Calculated band gap, surface energy and electron affinity for films with (010) faces

What follows is a table of 15 films with (010) faces. The band gap, surface energy and electron affinity in it were calculated at the r2SCAN level with GPAW 26.7.0.

```
crystal,crystal structure,film,band gap (eV),surface energy (J/m²),electron affinity (eV)
Si2N2O(010),Cmc2_1,8.3 Å,3.6,2.3,3.1
HfTiO4(010),P2_12_12,7.6 Å,3.0,1.5,3.8
Na3In2CoO6(010),C2/m,9.4 Å,1.1,1.5,3.0
TiSiO4(010),Pmc2_1,15.3 Å,3.6,1.4,3.2
CaH2(010),Pnma,7.1 Å,3.7,0.7,1.1
GaAlAs2(010),Cm,10.0 Å,1.8,0.7,3.8
Al4As3P(010),Cm,4.0 Å,2.4,0.7,3.6
Al2InSb3(010),Imm2,6.7 Å,0.2,0.7,4.8
GaIn2SbAs2(010),Imm2,12.9 Å,0.8,0.6,3.9
In3SbAsP(010),Imm2,8.9 Å,0.9,0.5,4.0
AlIn2Sb3(010),Imm2,6.8 Å,0.5,0.5,4.4
MgZn2Se3(010),Imm2,12.2 Å,2.6,0.4,3.8
ZnCdSe2(010),Pmc2_1,21.6 Å,1.6,0.4,4.3
BaAg2SnS4(010),I222,3.6 Å,2.4,0.3,3.7
MgPbS2(010),Pmmn,8.5 Å,1.6,0.3,3.1
```

As a rough rule, crystals with a larger band gap here tend to have a smaller electron affinity, though not in every case. HfTiO4(010) and Na3In2CoO6(010) go against the trend. The band gap is larger for HfTiO4(010) (3.0 eV versus 1.1 eV), but the electron affinity of HfTiO4(010) (3.8 eV) is larger than that of Na3In2CoO6(010) (3.0 eV).